**Computed density and volume per atom for crystals that contain aluminium**

For 19 crystals that contain aluminium, we calculated the density and volume per atom with LDA, using SIESTA 5.4.2, and the results are collected in the table below. No calculation is needed for the mean atomic mass, which follows from the formula of each crystal.

```
crystal	density (g/cm³)	mean atomic mass (u)	volume per atom (Å³)
AlBN2 (R3m)	3.406	16.5	8.0
AlB6AsN6 (Fmm2)	2.863	17.9	10.4
AlB2PN2 (I-4m2)	3.264	17.9	9.1
BeAlGaO4 (P2_1/m)	3.829	24.2	10.5
GaAl3N4 (Cm)	4.103	25.8	10.5
Ti3AlN4 (Pm-3m)	5.233	28.3	9.0
V2AlC (P6_3/mmc)	5.085	35.2	11.5
Al2Cu (antifluorite)	4.232	39.2	15.4
YAl3 (P6_3/mmc)	3.785	42.5	18.6
Al4CuRh (P4/mmm)	4.712	45.7	16.1
Al6Ni5Rh (P4/mmm)	6.631	46.5	11.7
SrAl2 (cubic Laves)	3.546	47.2	22.1
Al3Cu2Ru (P4/mmm)	6.737	51.5	12.7
GaAlAs2 (P4/mmm)	5.586	61.6	18.3
TaAl6W (C2/m)	7.361	65.8	14.9
Y3Al3NiPd2 (P-6)	6.249	68.8	18.3
AlGa2SbAs2 (P3m1)	4.956	73.0	24.5
ZrTaAlC (P-3m1)	8.512	77.8	15.2
AlIn3SbAs3 (Amm2)	5.333	89.7	27.9
```

There is a broad tendency for the volume per atom to be larger in crystals whose mean atomic mass is higher. An exception is TaAl6W: its mean atomic mass is higher than that of YAl3 (65.8 u against 42.5 u), yet its volume per atom is smaller (14.9 Å³ against 18.6 Å³).

Calculations with LDA generally yield slightly smaller volumes than measurement, and correspondingly slightly higher densities.